Table of formation energy, elastic constant C13, minimum direct gap and elastic constant C12 for crystals of space group R3m

Below are 11 crystals of space group R3m with their formation energy, elastic constant C13, minimum direct gap and elastic constant C12. All values were calculated with LDA using SIESTA 5.4.2.

| crystal | formation energy (eV/atom) | C13 (GPa) | minimum direct gap (eV) | C12 (GPa) |
|---|---|---|---|---|
| SnPbP2 | 0.1631 | 12.0 | 0.695 | 24.86 |
| Al4TeSe2S | -0.6546 | 13.6 | 1.337 | 25.37 |
| Zn2AsI | -0.2677 | 14.7 | 0.311 | 41.79 |
| Mg2PBr | -0.8453 | 16.8 | 0.329 | 40.47 |
| Na2Li2TeSe | -1.0678 | 20.5 | 2.181 | 20.97 |
| MgHgS2 | -0.9550 | 47.9 | 0.812 | 57.67 |
| AlBAsN | -0.8335 | 49.4 | 0.814 | 71.72 |
| MgSnSeS | -0.9900 | 50.7 | 0.663 | 41.14 |
| Zn2HgS3 | -0.6065 | 52.2 | 0.785 | 55.54 |
| SiPbC2 | 0.8627 | 59.9 | 1.246 | 78.12 |
| SiSnC2 | 0.4312 | 64.3 | 2.188 | 87.87 |

- The elastic constant C13 ranges from 12.0 GPa for SnPbP2 up to 64.3 GPa for SiSnC2.
- Crystals with a higher elastic constant C13 tend to have a higher elastic constant C12 as well.
- Na2Li2TeSe doesn't follow this tendency: its elastic constant C13 is higher than that of Al4TeSe2S (20.5 GPa against 13.6 GPa), yet its elastic constant C12 is lower (20.97 GPa against 25.37 GPa).
- MgSnSeS and MgHgS2 also go against the trend. MgSnSeS has the higher elastic constant C13 (50.7 GPa against 47.9 GPa), yet its elastic constant C12 is lower (41.14 GPa against 57.67 GPa).

Keep in mind that these results say nothing about whether each crystal can be made. Some are known only from calculations.